### Crystals that contain calcium: minimum optical phonon frequency and volume per atom

The following table gathers calculated minimum optical phonon frequency and volume per atom for 13 crystals that contain calcium. The calculations were performed in SevenNet 0.13.0 at the SevenNet-l3i5 level.

| crystal | structure | min. optical phonon at Γ (cm⁻¹) | volume per atom (Å³) |
|---|---|---|---|
| Ca3ZrTi2O9 | P-3m1 | -183 | 12.8 |
| Ca5Zn2O7 | C2/m | -143 | 13.0 |
| KCaZrNbO6 | F-43m | -172 | 13.9 |
| Ca2HfO4 | I4/mmm | -117 | 14.4 |
| Ca3Zr2O7 | I4/mmm | -158 | 14.7 |
| Ca2OF2 | Cmmm | -75 | 14.8 |
| Ca2PbO4 | I4/mmm | -133 | 15.6 |
| CaPd2Si2 | I4/mmm | 106 | 17.7 |
| Na2CaZrS4 | Pc | 77 | 21.8 |
| Ca3SnO | Pm-3m | 107 | 22.8 |
| Ca4MnS5 | P-6m2 | 35 | 26.9 |
| CaMg2Sb2 | P-3m1 | 65 | 29.0 |
| BaCaAs | I4/mmm | -41 | 33.4 |

On the whole, crystals with a higher minimum optical phonon frequency also have a larger volume per atom, though the tendency is not without exceptions. Compare CaPd2Si2 with BaCaAs: the minimum optical phonon frequency is higher for CaPd2Si2 (106 cm⁻¹, against -41 cm⁻¹), whereas the volume per atom is smaller (17.7 Å³, against 33.4 Å³).

Averaged over the 8 crystals that contain oxygen, the minimum optical phonon frequency is -109 cm⁻¹, compared with 48 cm⁻¹ for the others. Of the crystals in the table, Ca3SnO has the highest minimum optical phonon frequency, at 107 cm⁻¹, and Ca3ZrTi2O9 the lowest, at -183 cm⁻¹. In the table of phonon frequencies, a negative value denotes an imaginary frequency, which indicates that the structure is not stable in this form.